We start from 12 crystals that contain cadmium. For each of them the table gives the band gap and effective hole mass, calculated at the PBEsol level with SIESTA. We did not relax the structures again, since they had already been relaxed with r2SCAN.

| crystal | band gap (eV) | hole mass (mₑ) |
|---|---|---|
| CdCO3 (R-3c) | 2.759 | 1.7 |
| NaCdBO3 (C2/c) | 2.028 | 1.6 |
| Mg4Zn2CdO7 (C2/m) | 1.632 | 1.2 |
| ZnGa2In2CdO8 (Pm) | 0.896 | 1.2 |
| Ga2CdS4 (spinel) | 1.416 | 0.7 |
| MgCd5S6 (P31m) | 1.542 | 0.4 |
| Ga2CdSe4 (I-4) | 1.484 | 0.3 |
| Mg3Zn5CdSe9 (P31m) | 1.492 | 0.3 |
| Cd12TeSe2S9 (P31m) | 0.540 | 0.3 |
| Mg2Cd3Te5 (R3m) | 1.160 | 0.3 |
| Zn3Cd3Te4SeS (Pm) | 0.333 | 0.2 |
| Cd8Te7Se (Pmm2) | 0.548 | 0.1 |

- The band gap is largest for CdCO3, at 2.759 eV, and smallest for Zn3Cd3Te4SeS, at 0.333 eV.
- In most cases, the crystal with the larger band gap also has the larger effective hole mass.
- A counterexample is found in Mg3Zn5CdSe9 and ZnGa2In2CdO8: 1.492 eV against 0.896 eV in band gap, so Mg3Zn5CdSe9 has the larger band gap, but 0.3 mₑ against 1.2 mₑ in effective hole mass, so its effective hole mass is smaller.
- Among the crystals that contain tellurium, 4 in number, the band gap averages 0.645 eV. The other crystals average 1.656 eV.

Calculated with PBEsol, band gaps are usually smaller than the measured ones.